**Calculated density of states near the Fermi level, volume per atom and formation energy of crystals of space group Cmmm**

The following table gives density of states near the Fermi level, volume per atom and formation energy for each of 15 crystals of space group Cmmm, as calculated at the PBEsol level in VASP.

```
crystal	DOS within 0.2 eV of the Fermi level (states/eV per atom)	volume per atom (Å³)	formation energy (eV/atom)
Al4Sb3P	0.49	20.0	0.11
Co2NiMo3	0.78	12.6	-0.01
AlMo2B2	0.39	11.0	-0.50
MnAu5	0.38	16.6	-0.02
RuSiS4	0.41	16.8	-0.35
TiIrO4	0.37	10.6	-1.96
SrMn2O3	0.37	13.0	-1.86
GaIn3S4	0.34	21.1	-0.45
NbVSe4	0.72	21.2	-0.62
HfTiSi2	0.49	15.6	-0.55
BaMn3O4	0.43	14.5	-1.67
VSO	0.54	12.8	-1.57
VRuO4	0.58	9.9	-1.80
Hg4TeSe3	0.53	24.0	-0.08
ScTi3O4	0.53	9.8	-2.62
```

The volume per atom does not follow the density of states near the Fermi level in any evident way for this set of crystals.